This table holds calculated distance to the site's neighbours, gap between filled and empty levels and substitution energy for 7 selenium-doped crystals. The method is r2SCAN, the unnamed program.

```
crystal,crystal structure,defect,mean distance to neighbours (Å),gap between filled and empty levels (eV),substitution energy (eV)
SbS2,–,"Se-doped, sheet, cell of 30 atoms",2.549,1.7,0.1
Cu4SnP10,R3m,"Se-doped, cell of 30 atoms",2.395,0.0,1.0
SiGe5N8,Pm,"Se-doped, cell of 28 atoms",2.476,0.0,3.8
GaIn3As2P2,R3m,"Se-doped, cell of 32 atoms",2.662,0.0,0.3
Hf3TiTe8,–,"Se-doped, sheet, cell of 36 atoms",2.662,0.0,-0.8
CdSiP2,I-42d,"Se-doped, cell of 32 atoms",2.511,0.7,3.2
HgTe,P3_221,"Se-doped, cell of 24 atoms",2.536,1.0,-0.1
```

The highest substitution energy in the table belongs to Se-doped SiGe5N8, 3.8 eV, the lowest to Se-doped Hf3TiTe8, -0.8 eV. In most cases, the crystals with the larger distance to the site's neighbours have the lower substitution energy. One exception is Se-doped GaIn3As2P2. Its distance to the site's neighbours is larger than that of Se-doped HgTe, 2.662 Å against 2.536 Å, but its substitution energy is higher, 0.3 eV against -0.1 eV.